Using the unnamed code at the r2SCAN level, we obtain the mean nearest-neighbour distance, minimum optical phonon frequency and maximum zone-centre phonon frequency without LO shift of 12 crystals of space group R-3m, listed in the table.

```
crystal    mean nearest-neighbour distance (Å)  min. optical phonon at Γ (cm⁻¹)  max. phonon at Γ, no LO shift (cm⁻¹)
B13C2                                   1.6346                              390                                1574.6
ScTaC2                                  2.2462                              175                                 725.2
MgS2                                    2.2568                              167                                 522.4
Ca2AuBrO2                               2.2780                               72                                 603.1
NaLuO2                                  2.2993                              137                                 509.6
Re2W3                                   2.6917                              123                                 184.6
Li5Zr2                                  2.7363                               88                                 402.2
NaLuS2                                  2.7390                              123                                 290.1
Nb2W3                                   2.7596                              154                                 248.1
Na4HgAs2                                2.7746                               32                                 232.0
TlBiSe2                                 3.0464                               40                                 147.8
K4PCl                                   3.2010                               59                                 225.4
```

B13C2 gives the highest minimum optical phonon frequency, 390 cm⁻¹. At the other end, Na4HgAs2 gives 32 cm⁻¹. The table shows a tendency for the mean nearest-neighbour distance to decrease as the minimum optical phonon frequency increases. Nb2W3 departs from this tendency. Its minimum optical phonon frequency is higher than that of Ca2AuBrO2 (154 cm⁻¹ against 72 cm⁻¹), but its mean nearest-neighbour distance is larger (2.7596 Å against 2.2780 Å).